Table of density of states near the Fermi level, degree of spin polarisation near the Fermi level and net spin moment per atom for crystals of two elements

Listed are 10 crystals of two elements with their density of states near the Fermi level, degree of spin polarisation near the Fermi level and net spin moment per atom, all calculated with LDA (VWN) as implemented in FLEUR. The crystal structures were relaxed beforehand with rev-vdW-DF2.

```
crystal  structure  DOS within 0.2 eV of the Fermi level (states/eV per atom)  degree of spin polarisation (%)  net moment per atom (μB)
FeBr2    CdI2 type                                                      1.016                           100.00                       1.3
FeCl2         R-3m                                                      0.833                           100.00                       1.3
FeCl2        P-3m1                                                      0.834                           100.00                       1.3
FeCl2    CdI2 type                                                      0.831                           100.00                       1.3
FeI2     CdI2 type                                                      1.271                            97.66                       1.3
MnS2          R-3m                                                      0.543                             9.57                       0.9
CrTe2        P-3m1                                                      0.531                            53.08                       0.8
CrS2     CdI2 type                                                      0.740                            84.20                       0.7
CoI2     CdI2 type                                                      0.885                            86.85                       0.3
VTe2      P6_3/mmc                                                      0.619                            25.80                       0.3
```

Crystals with a larger net spin moment per atom mostly have a higher degree of spin polarisation near the Fermi level as well, though not without exception. The tendency does not hold for MnS2 and CoI2. With a larger net spin moment per atom (0.9 μB against 0.3 μB), MnS2 still has a lower degree of spin polarisation near the Fermi level (9.57 % against 86.85 %). Averaged over the 5 crystals that contain iron, the degree of spin polarisation near the Fermi level is 99.53 %, compared with 51.90 % for the rest.